Data set: transverse speed of sound and mean nearest-neighbour distance of crystals that contain tellurium

The table below covers 8 crystals that contain tellurium and gives the transverse speed of sound and mean nearest-neighbour distance of each. r2SCAN calculations in VASP supply every value.

| crystal | structure | transverse speed of sound (km/s) | mean nearest-neighbour distance (Å) |
|---|---|---|---|
| Mg2TeSe | R3m | 2.10 | 2.631 |
| In3AuP2Te2 | P-4m2 | 1.91 | 2.635 |
| Pb4Te2SeS | Pmmm | 1.88 | 3.145 |
| PdPt3Te8 | R-3 | 1.78 | 2.733 |
| Cd2TeS | I-42d | 1.71 | 2.631 |
| Cd2TeS | R3m | 1.70 | 2.625 |
| CdHg3Te4 | P-43m | 1.37 | 2.844 |
| HgTe | zinc blende | 1.34 | 2.848 |

HgTe shows the lowest transverse speed of sound (1.34 km/s), while Mg2TeSe shows the highest (2.10 km/s). We see no clear link between the mean nearest-neighbour distance and the transverse speed of sound across this table.